Calculated change in volume per atom, density of states near the Fermi level and distance to the site's neighbours of point defects in crystals that contain strontium

This table reports calculated change in volume per atom, density of states near the Fermi level and distance to the site's neighbours for 9 point defects in crystals that contain strontium. The calculations were made with PBE in VASP.

\begin{tabular}{lrrrrr}
\hline
crystal & crystal structure & defect & change in volume (\%) & DOS within 0.4 eV of the Fermi level (states/eV per atom) & mean distance to neighbours (Å) \\
\hline
SrRuO3 & Imma & 16.7\% Cl & 11.946 & 0.542 & 2.40 \\
Sr2CoH6 & Fm-3m & Bi-doped, cell of 36 atoms & 1.682 & 0.203 & 2.70 \\
Sr2TiRuO6 & P4/mmm & Ba-doped, cell of 40 atoms & 0.840 & 0.388 & 2.84 \\
SrZnPdSi2 & I-4m2 & Au-doped, cell of 25 atoms & 0.743 & 0.345 & 2.54 \\
Sr2AsH & P4/mmm & Te-doped, −1\% biaxial strain in the (001) plane, cell of 32 atoms & 0.626 & 0.091 & 3.40 \\
SrIr2 & cubic Laves & Cu-doped, cell of 24 atoms & -0.107 & 0.874 & 2.77 \\
SrAl4 & I4/mmm & Ca-doped, cell of 25 atoms & -1.032 & 0.296 & 3.48 \\
Sr2ZnBi2 & Ibam & 12.5\% La & -1.145 & 0.200 & 3.38 \\
SrZrIn6 & P4/mmm & 16.7\% Al & -3.789 & 0.491 & 3.23 \\
\hline
\end{tabular}

Among these crystals, the change in volume per atom reaches its maximum of 11.946 % for SrRuO3 with 16.7% Cl and its minimum of -3.789 % for SrZrIn6 with 16.7% Al. A larger change in volume per atom usually goes with a smaller distance to the site's neighbours in this table. The tendency does not hold for Te-doped Sr2AsH and SrZrIn6 with 16.7% Al. The change in volume per atom is 0.626 % for Te-doped Sr2AsH and -3.789 % for SrZrIn6 with 16.7% Al, so it is larger for Te-doped Sr2AsH, whereas the distance to the site's neighbours of Te-doped Sr2AsH (3.40 Å) is larger than that of SrZrIn6 with 16.7% Al (3.23 Å).